Point defects in crystals that contain lead compared by outward shift of the neighbours and maximum gap near the Fermi level

For this exercise we calculated the outward shift of the neighbours and maximum gap near the Fermi level of 11 point defects in crystals that contain lead with r2SCAN, using the unnamed plane-wave code, and collected the results in the table.

\begin{tabular}{lrrrr}
\hline
crystal & crystal structure & defect & mean outward shift of neighbours (Å) & max. gap near the Fermi level (eV) \\
\hline
CrPb2O5 & C2/m & O vacancy (site 3 of 4), cell of 31 atoms & -0.3 & 1.09 \\
Pb3SeS2 & C2/m & Se-on-S antisite (site 3 of 3), cell of 36 atoms & 0.1 & 0.65 \\
Pb3TeSeS & P3m1 & Se-on-Pb antisite (next to 3 S and 3 Se), cell of 24 atoms & 0.1 & 0.77 \\
TaFePb2O6 & Fm-3m & Pb vacancy, cell of 39 atoms & 0.1 & 0.84 \\
SnPb6Se6S & R3m & Pb vacancy (site 3 of 6), cell of 41 atoms & 0.1 & 0.57 \\
Pb7TeSeS5 & R3m & Pb vacancy (site 4 of 7), cell of 41 atoms & 0.1 & 0.85 \\
Pb7Se2S5 & C2/m & Pb vacancy (site 2 of 4), cell of 27 atoms & 0.1 & 0.97 \\
MoPbO4 & I4\_1/a & O vacancy, cell of 23 atoms & 0.2 & 1.53 \\
PbSb2S3O3 & Cm & Pb-on-Sb antisite, cell of 27 atoms & 0.2 & 1.64 \\
CaMo2PbO8 & I-4 & Ca-on-Mo antisite (site 2 of 2), cell of 24 atoms & 0.5 & 1.90 \\
PbTiO3 & P4mm & O vacancy (1-fold site), cell of 29 atoms & 0.5 & 1.46 \\
\hline
\end{tabular}

No crystal in the table exceeds the Ca-on-Mo antisite in CaMo2PbO8 in maximum gap near the Fermi level (1.90 eV), and none falls below the Pb vacancy in SnPb6Se6S (0.57 eV). Crystals with a larger outward shift of the neighbours mostly have a larger maximum gap near the Fermi level as well, although this is a tendency rather than a strict rule.

Compare the Se-on-S antisite in Pb3SeS2 with the O vacancy in CrPb2O5. Although the Se-on-S antisite in Pb3SeS2 has the larger outward shift of the neighbours of the two (0.1 Å against −0.3 Å), its maximum gap near the Fermi level of 0.65 eV is smaller than the 1.09 eV of the O vacancy in CrPb2O5. Averaged over the 5 crystals that contain selenium, the maximum gap near the Fermi level is 0.76 eV. For the remaining crystals the average is 1.41 eV.